Crystals that contain rhenium: mean nearest-neighbour distance, density and formation energy

This table holds 8 crystals that contain rhenium. Each row gives the mean nearest-neighbour distance, density and formation energy, calculated with r2SCAN in VASP.

```
crystal     structure  mean nearest-neighbour distance (Å)  density (g/cm³)  formation energy (eV/atom)
GaRe3          I4/mmm                                2.679           17.921                       0.251
Re3MoTe4S4        R3m                                2.497            8.174                      −0.511
ReMoB2           P2/c                                2.074           12.391                      −0.307
ReTe2            Pa-3                                2.691           10.542                       0.205
TiRe2        P6_3/mmc                                2.670           14.445                      −0.270
YRe2GeC          Cmcm                                2.213           11.285                      −0.379
MnAl2Re3         Amm2                                2.570           13.612                      −0.212
Th2FeReB8        Amm2                                2.019            9.981                      −0.549
```

The formation energy and the mean nearest-neighbour distance tend to rise together. A higher formation energy usually goes with a larger mean nearest-neighbour distance. Re3MoTe4S4 has a formation energy of −0.511 eV/atom and a mean nearest-neighbour distance of 2.497 Å. ReMoB2 has a higher formation energy, −0.307 eV/atom. Its mean nearest-neighbour distance, 2.074 Å, is nonetheless smaller. This pair goes against the trend. At the top of the formation energy scale stands GaRe3, with 0.251 eV/atom. At the bottom stands Th2FeReB8, with −0.549 eV/atom.